For 21 crystals of three elements, the effective electron mass and minimum direct gap were calculated with PBE using SIESTA. The results are collected in the following table. Structural relaxation was carried out separately, with PBEsol, before the present calculations. The mean atomic mass is derived from the formula alone and does not come from the calculations.

```
crystal	structure	electron mass (mₑ)	mean atomic mass (u)	minimum direct gap (eV)
SrIn2P2	P6_3/mmc	0.07	75.8	0.4
HfSi3C4	P-4m2	0.38	38.8	0.9
InAlN2	P-6m2	0.16	42.5	1.5
GaAlSb2	R3m	0.04	85.1	0.4
Si5GeN8	I-4	0.64	23.2	3.8
Al4SbAs3	R3m	0.33	56.8	0.9
YInN2	Cm	0.16	57.9	1.4
Zn4CdS5	R3m	0.17	53.4	1.9
ZrTiO4	R-3m	0.93	33.8	1.9
MgZn5O6	R3	0.20	37.3	1.4
MnGeO3	R-3	0.31	35.1	1.3
MgGa2O4	spinel	0.29	32.5	3.3
Sc3BiN4	C2/m	0.52	50.0	1.4
Sc5GaN6	P-6m2	0.52	31.5	1.6
In2HgSe4	Aem2	0.08	106.6	0.5
ScInN2	Pmm2	0.29	46.9	1.4
LaAlO3	Imma	0.65	42.8	3.9
Na6ICl5	Cmmm	0.37	36.8	4.7
HfTi3O8	Cm	0.77	37.5	2.6
ScSb5O12	R-3m	1.23	47.0	3.0
ZrHfO4	Pmmn	0.92	55.6	4.2
```

On the whole, the minimum direct gap is larger where the effective electron mass is larger, though the tendency is not strict. ZrTiO4 and Na6ICl5 run against this tendency. ZrTiO4 has the larger effective electron mass of the two (0.93 mₑ against 0.37 mₑ), yet its minimum direct gap is smaller (1.9 eV against 4.7 eV). Likewise, HfSi3C4 does not follow the tendency when set beside Zn4CdS5. Its effective electron mass is larger (0.38 mₑ against 0.17 mₑ for Zn4CdS5), and yet its minimum direct gap (0.9 eV) is smaller than that of Zn4CdS5 (1.9 eV). For the 5 entries that contain indium, the minimum direct gap averages 1.0 eV. The remaining entries average 2.3 eV.